Please find below the volume per atom, density and formation energy of 13 crystals that contain silver, which I calculated with PBE in SIESTA. I should add that the mean atomic mass comes from the formula, not from the calculations. Whether each of these crystals can be made is not something these calculations reveal, and a number of them exist only on paper.

| crystal | structure | volume per atom (Å³) | density (g/cm³) | formation energy (eV/atom) | mean atomic mass (u) |
|---|---|---|---|---|---|
| In3Ag3Sb2 | Pmm2 | 26.449 | 7.2 | 0.092 | 114 |
| Ag3SbSe3 | R3c | 25.457 | 6.4 | -0.114 | 97 |
| Ag3AsSe3 | R3c | 24.701 | 6.1 | -0.073 | 91 |
| NaAg4Bi2 | R-3m | 23.384 | 8.9 | -0.023 | 125 |
| CdAg2Pb | Pmm2 | 22.236 | 10.0 | 0.058 | 134 |
| Cu2AgAuSn2 | I4mm | 18.852 | 9.8 | 0.016 | 112 |
| InCuAg5Sn | Pm | 18.393 | 9.4 | 0.011 | 105 |
| Cs2NaAgF6 | I4/mmm | 17.989 | 4.7 | -2.346 | 51 |
| Al3Ag | P4/mmm | 16.738 | 4.7 | -0.015 | 47 |
| KAlAgF5 | Pmmm | 15.690 | 3.6 | -2.823 | 34 |
| AlNiAg | R3m | 14.739 | 7.3 | -0.082 | 65 |
| CoAg | WC type | 14.547 | 9.5 | 0.486 | 83 |
| Cu2AgPt | I-4m2 | 14.400 | 12.4 | -0.009 | 108 |

The density is highest for Cu2AgPt and lowest for KAlAgF5, at 12.4 g/cm³ and 3.6 g/cm³. There is a general tendency for the mean atomic mass to be higher where the density is higher. This does not hold for CoAg and In3Ag3Sb2. The density of CoAg is higher, at 9.5 g/cm³ against 7.2 g/cm³, but its mean atomic mass is lower, at 83 u against 114 u. Although the atoms of In3Ag3Sb2 are heavier, it is the less dense of the two. Its volume per atom of 26.449 Å³, compared with 14.547 Å³ for CoAg, more than offsets the extra mass.